Computed c-axis lattice thermal conductivity at 300 K and Poisson's ratio for a set of crystals that contain nitrogen

We calculated the c-axis lattice thermal conductivity at 300 K and Poisson's ratio of 10 crystals that contain nitrogen with PET-OMat-S+D3(BJ) in UPET 0.3.1. The results are collected in the table below.

| crystal | structure | c-axis lattice thermal conductivity at 300 K (W/(m K)) | Poisson's ratio |
|---|---|---|---|
| YGaN2 | P-4m2 | 13.75 | 0.3824 |
| YInN2 | P-4m2 | 28.71 | 0.3758 |
| YScN2 | P-4m2 | 33.90 | 0.3696 |
| ZnSiN2 | R-3m | 7.38 | 0.3373 |
| InN | wurtzite | 124.34 | 0.3079 |
| Al2GaP2N | I-4m2 | 20.38 | 0.2578 |
| ScAlIn2N4 | R3m | 5.85 | 0.2517 |
| YScIn2N4 | R3m | 5.66 | 0.2512 |
| ScInN2 | R-3m | 7.39 | 0.2443 |
| AlN | NiAs type | 77.28 | 0.1984 |

The c-axis lattice thermal conductivity at 300 K does not follow the Poisson's ratio in any clear way for these crystals.